# Films with (110) faces: calculated mean nearest-neighbour distance, work function and density of states near the Fermi level

We calculated the mean nearest-neighbour distance, work function and density of states near the Fermi level of 17 films with (110) faces with PBE in VASP 6.6.1. The results are collected in the table below.

| crystal | crystal structure | film | mean nearest-neighbour distance (Å) | work function (eV) | DOS within 0.2 eV of the Fermi level (states/eV per atom) |
|---|---|---|---|---|---|
| Pd(110) | – | 8 Å, Pd at the surface | 2.712 | 4.766 | 2.4 |
| Fe3Co2Ni(110) | P4/mmm | 8.1 Å | 2.408 | 4.752 | 0.7 |
| FeNi(110) | P4/mmm | 10.7 Å | 2.489 | 4.566 | 0.9 |
| SrMg(110) | CsCl type | 8.9 Å | 3.559 | 2.816 | 1.2 |
| Pt(110) | fcc | 5.6 Å | 2.691 | 5.464 | 2.0 |
| Ta(110) | – | 9 Å, Ta at the surface | 2.789 | 4.799 | 1.3 |
| MnAlInCu(110) | P4mm | 6.3 Å | 2.625 | 4.383 | 0.6 |
| W2Mo5(110) | C2/m | 13.0 Å | 2.651 | 4.351 | 0.7 |
| ZnNi(110) | – | 8 Å, Zn at the surface | 2.489 | 4.480 | 0.5 |
| HfN(110) | rock salt | 14.5 Å | 2.217 | 3.702 | 0.4 |
| V(110) | bcc | 6.4 Å | 2.528 | 4.812 | 1.7 |
| Ni2HgSi(110) | P4/mmm | 8.1 Å | 2.435 | 4.599 | 0.4 |
| MgNiBi(110) | half-Heusler | 4.4 Å | 2.538 | 4.002 | 0.8 |
| AlNiCu(110) | half-Heusler | 5.9 Å | 2.365 | 4.433 | 0.4 |
| HfCo(110) | CsCl type | 4.5 Å | 2.495 | 3.778 | 0.8 |
| ZrTiN2(110) | P4/mmm | 8.9 Å | 2.130 | 2.304 | 0.5 |
| CuSe2(110) | Pnnm | 7.9 Å | 2.399 | 5.109 | 0.5 |

SrMg(110) has the largest mean nearest-neighbour distance, 3.559 Å. ZrTiN2(110) has the smallest, 2.130 Å. When the crystals are compared by mean nearest-neighbour distance, those with a larger mean nearest-neighbour distance mostly also have a higher density of states near the Fermi level. MnAlInCu(110) and FeNi(110) do not follow this tendency. MnAlInCu(110) has the larger mean nearest-neighbour distance (2.625 Å against 2.489 Å), but its density of states near the Fermi level is lower (0.6 states/eV per atom against 0.9 states/eV per atom). A further exception is SrMg(110) compared with Pt(110). The mean nearest-neighbour distance of SrMg(110) is larger (3.559 Å versus 2.691 Å), while its density of states near the Fermi level is lower (1.2 states/eV per atom versus 2.0 states/eV per atom). ZnNi(110) and V(110) have nearly the same mean nearest-neighbour distance (2.489 Å and 2.528 Å), but clearly different densities of states near the Fermi level (0.5 states/eV per atom and 1.7 states/eV per atom).